Calculations with PBEsol in VASP were carried out for 12 films with (10-11) faces. The resulting electron affinity, band gap, surface energy and ionisation energy are summarized in the table.

```json
[
  {"crystal": "SrZn2Sb2(10-11)", "crystal structure": "P-3m1", "film": "10.4 Å", "electron affinity (eV)": 3.9, "band gap (eV)": 0.3, "surface energy (J/m²)": 0.615, "ionisation energy (eV)": 4.176},
  {"crystal": "Na3Sb(10-11)", "crystal structure": "P6_3/mmc", "film": "8.3 Å", "electron affinity (eV)": 2.5, "band gap (eV)": 0.3, "surface energy (J/m²)": 0.395, "ionisation energy (eV)": 2.788},
  {"crystal": "SrCd2As2(10-11)", "crystal structure": "P-3m1", "film": "6.8 Å", "electron affinity (eV)": 3.2, "band gap (eV)": 0.7, "surface energy (J/m²)": 0.437, "ionisation energy (eV)": 3.909},
  {"crystal": "CaZn2P2(10-11)", "crystal structure": "P-3m1", "film": "9.2 Å", "electron affinity (eV)": 3.9, "band gap (eV)": 0.9, "surface energy (J/m²)": 1.037, "ionisation energy (eV)": 4.825},
  {"crystal": "In2O3(10-11)", "crystal structure": "R-3c", "film": "9.1 Å", "electron affinity (eV)": 5.6, "band gap (eV)": 0.9, "surface energy (J/m²)": 1.550, "ionisation energy (eV)": 6.554},
  {"crystal": "La2O3(10-11)", "crystal structure": "P-3m1", "film": "11.8 Å", "electron affinity (eV)": 1.1, "band gap (eV)": 1.1, "surface energy (J/m²)": 1.248, "ionisation energy (eV)": 2.196},
  {"crystal": "Li2ZrN2(10-11)", "crystal structure": "P-3m1", "film": "10.0 Å", "electron affinity (eV)": 2.3, "band gap (eV)": 1.2, "surface energy (J/m²)": 2.323, "ionisation energy (eV)": 3.530},
  {"crystal": "Ga2O3(10-11)", "crystal structure": "R-3c", "film": "4.1 Å", "electron affinity (eV)": 4.8, "band gap (eV)": 2.3, "surface energy (J/m²)": 1.430, "ionisation energy (eV)": 7.062},
  {"crystal": "TiO2(10-11)", "crystal structure": "P3_221", "film": "3.9 Å", "electron affinity (eV)": 4.8, "band gap (eV)": 2.7, "surface energy (J/m²)": 0.541, "ionisation energy (eV)": 7.474},
  {"crystal": "AlGaO3(10-11)", "crystal structure": "R-3", "film": "12.1 Å", "electron affinity (eV)": 4.4, "band gap (eV)": 2.7, "surface energy (J/m²)": 1.943, "ionisation energy (eV)": 7.087},
  {"crystal": "Rb2CO3(10-11)", "crystal structure": "P6_3/mcm", "film": "4.1 Å", "electron affinity (eV)": 0.7, "band gap (eV)": 2.8, "surface energy (J/m²)": 0.102, "ionisation energy (eV)": 3.540},
  {"crystal": "GaSiO3(10-11)", "crystal structure": "P-31m", "film": "10.1 Å", "electron affinity (eV)": 3.8, "band gap (eV)": 3.2, "surface energy (J/m²)": 1.179, "ionisation energy (eV)": 6.977}
]
```

In most cases, the electron affinity is larger where the ionisation energy is higher. Counter to the trend, AlGaO3(10-11) shows an electron affinity of 4.4 eV, which is smaller than the 5.6 eV found for In2O3(10-11), even though AlGaO3(10-11) has the higher ionisation energy (7.087 eV against 6.554 eV).

Likewise, the ionisation energy of Rb2CO3(10-11) is higher than that of Na3Sb(10-11) (3.540 eV compared with 2.788 eV), whereas its electron affinity is smaller (0.7 eV against 2.5 eV). The largest electron affinity in the table is found for In2O3(10-11) (5.6 eV), and the smallest electron affinity for Rb2CO3(10-11) (0.7 eV).